Band gaps across a set of crystals that contain oxygen

The workflow computed band gaps for 18 crystals that contain oxygen. It used LDA as the method and GPAW 26.7.0 as the program. The results are collected in the following table. The calculations start from structures that had already been relaxed with PBE. Mean atomic masses are taken from the chemical formulas. They are not outputs of the calculations.

```
crystal            structure  band gap (eV)  mean atomic mass (u)
HfTiPb2O6               Amm2           2.70                 73.68
BaTiO3                  P4mm           1.72                 46.64
CaTiSeO2                Amm2           1.66                 39.78
MgZnO2                   R3m           1.57                 30.42
Cs3Ta2NbO9             P-3m1           1.57                 66.50
NaNbO3      cubic perovskite           1.55                 32.78
LuNbO4                 P-4m2           1.34                 55.31
Ba2PbO4               I4/mmm           1.17                 77.98
NbPbAsO6                P312           1.14                 52.34
MgPbO3                   R3c           0.86                 55.90
WO3                ReO3 type           0.48                 57.96
Cd2SnO4                 Pbam           0.26                 58.22
CaSnSeO2                Amm2           0.00                 53.95
BaSrZrRuO6                Cm           0.00                 51.32
K8NbGaO8                C2/m           0.00                 33.52
Zn2CuO3                 P3m1           0.00                 40.38
BaNbO3      cubic perovskite           0.00                 55.65
InBiSeO2                I4mm           0.00                 86.95
```

The band gap does not follow the mean atomic mass in any clear way here.

Measured band gaps are usually larger than those calculated with LDA.